# Formation energy, density and mean nearest-neighbour distance of crystals that contain caesium

We calculated the formation energy, density and mean nearest-neighbour distance of 10 crystals that contain caesium with PBEsol, using Quantum ESPRESSO, and the results are collected in the following table.

```json
[
  {"crystal": "CsRbRe2N4F4", "structure": "C2", "formation energy (eV/atom)": -1.1161, "density (g/cm³)": 5.65, "mean nearest-neighbour distance (Å)": 1.9940},
  {"crystal": "CsRbInAgI6", "structure": "F-43m", "formation energy (eV/atom)": -1.0326, "density (g/cm³)": 5.00, "mean nearest-neighbour distance (Å)": 3.1648},
  {"crystal": "Cs2SnI3Br3", "structure": "Fmm2", "formation energy (eV/atom)": -1.2724, "density (g/cm³)": 4.71, "mean nearest-neighbour distance (Å)": 3.0011},
  {"crystal": "CsSr2AsI2", "structure": "P-6m2", "formation energy (eV/atom)": -1.4770, "density (g/cm³)": 4.48, "mean nearest-neighbour distance (Å)": 3.3420},
  {"crystal": "CsPbCl3", "structure": "I4/mcm", "formation energy (eV/atom)": -1.5726, "density (g/cm³)": 4.32, "mean nearest-neighbour distance (Å)": 2.9695},
  {"crystal": "Cs3AuTe", "structure": "P6_3/mmc", "formation energy (eV/atom)": -0.4209, "density (g/cm³)": 3.99, "mean nearest-neighbour distance (Å)": 3.6597},
  {"crystal": "CsKF2", "structure": "P4/mmm", "formation energy (eV/atom)": -2.6506, "density (g/cm³)": 3.78, "mean nearest-neighbour distance (Å)": 2.8384},
  {"crystal": "Cs2AlInBr2Cl4", "structure": "I4/mmm", "formation energy (eV/atom)": -1.5984, "density (g/cm³)": 3.75, "mean nearest-neighbour distance (Å)": 2.7179},
  {"crystal": "CsNa2CuSe2", "structure": "P4mm", "formation energy (eV/atom)": -0.5058, "density (g/cm³)": 3.68, "mean nearest-neighbour distance (Å)": 2.6780},
  {"crystal": "CsClO4", "structure": "P4_2/nmc", "formation energy (eV/atom)": -0.7975, "density (g/cm³)": 3.25, "mean nearest-neighbour distance (Å)": 1.7595}
]
```

Within this set, the formation energy does not vary in any consistent way with the density. Among the crystals considered, Cs3AuTe has the highest formation energy (−0.4209 eV/atom) and CsKF2 the lowest (−2.6506 eV/atom).